This data set lists the surface energy and mean nearest-neighbour distance of 13 films that contain nitrogen, all calculated with MACE-MPA-0+D3(BJ) in MACE.

| crystal | crystal structure | film | surface energy (J/m²) | mean nearest-neighbour distance (Å) |
|---|---|---|---|---|
| NaNO2(010) | Imm2 | 13.7 Å | 0.6 | 1.552 |
| P3N5(100) | Imm2 | 3.9 Å | 2.4 | 1.597 |
| GeN2(001) | Pa-3 | 11.7 Å | 1.3 | 1.654 |
| ScGaN2(11-20) | P3m1 | 10.2 Å | 1.6 | 1.945 |
| CaLi4N2(110) | I4_1/amd | 6.6 Å | 2.0 | 1.953 |
| SrLi4N2(110) | I4_1/amd | 4.0 Å | 1.6 | 1.968 |
| TaNO(010) | P2_1/c | 10.1 Å | 3.1 | 1.981 |
| Ga2PN(100) | Pmn2_1 | 5.2 Å | 0.9 | 2.003 |
| Sn3N4(0001) | P6_3/m | 8.6 Å | 1.5 | 2.028 |
| ScAlN2(110) | P4/mmm | 8.6 Å | 1.5 | 2.067 |
| Al2InP2N(11-20) | P3m1 | 7.5 Å | 0.5 | 2.156 |
| ScInN2(001) | I4_1/amd | 9.1 Å | 1.5 | 2.208 |
| YN(001) | rock salt | 9.7 Å | 1.5 | 2.362 |

Among the crystals listed, the highest surface energy belongs to TaNO(010) (3.1 J/m²) and the lowest surface energy to Al2InP2N(11-20) (0.5 J/m²). There is no evident connection between the mean nearest-neighbour distance and the surface energy of the crystals listed here. The mean nearest-neighbour distance hardly separates TaNO(010) (1.981 Å) from Ga2PN(100) (2.003 Å), while the surface energy does: 3.1 J/m² against 0.9 J/m².